Results for crystals that contain gallium: density of states near the Fermi level, Fermi velocity and density

The table below lists the density of states near the Fermi level, Fermi velocity and density of 17 crystals that contain gallium. All values were calculated with PBE in CP2K.

| crystal | structure | DOS within 0.2 eV of the Fermi level (states/eV per atom) | mean Fermi velocity (×10⁵ m/s) | density (g/cm³) |
|---|---|---|---|---|
| Ga2Au | antifluorite | 0.326 | 11.178 | 9.36 |
| GaFe3 | Fm-3m | 1.072 | 2.575 | 8.05 |
| Zr2HfGa | Heusler | 1.296 | 2.620 | 8.71 |
| GaGe | I-4m2 | 0.481 | 10.695 | 6.05 |
| GaPd3 | Cu3Au type | 0.906 | 3.130 | 10.62 |
| Hf2AlGa | Cmmm | 0.680 | 4.704 | 10.09 |
| GaInAs2 | P4/mmm | 0.397 | 8.492 | 6.16 |
| ScGa | CsCl type | 0.468 | 3.945 | 5.02 |
| GaTlSeS | P4/mmm | 0.443 | 8.380 | 6.75 |
| Ga2Pt | antifluorite | 0.432 | 9.620 | 10.18 |
| LiGaInPt | F-43m | 0.237 | 10.745 | 9.60 |
| GaIn | I-4m2 | 0.520 | 12.607 | 6.24 |
| Al2Ga | CdI2 type | 0.383 | 14.497 | 3.99 |
| Y2GaAg | P4/mmm | 0.684 | 3.414 | 6.25 |
| GaTlBi2 | P4/mmm | 0.477 | 7.140 | 9.53 |
| GaNiCuPt | F-43m | 0.550 | 5.252 | 12.06 |
| TiGa3 | I4/mmm | 0.371 | 5.452 | 6.65 |

Looking at the density of states near the Fermi level column, Zr2HfGa comes out on top with 1.296 states/eV per atom and LiGaInPt at the bottom with 0.237 states/eV per atom. The density of states near the Fermi level mostly runs against the Fermi velocity, so that a higher Fermi velocity tends to come with a lower density of states near the Fermi level. One exception is GaIn compared with TiGa3: its Fermi velocity is higher, 12.607 ×10⁵ m/s against 5.452 ×10⁵ m/s, but its density of states near the Fermi level of 0.520 states/eV per atom is higher than the 0.371 states/eV per atom of TiGa3.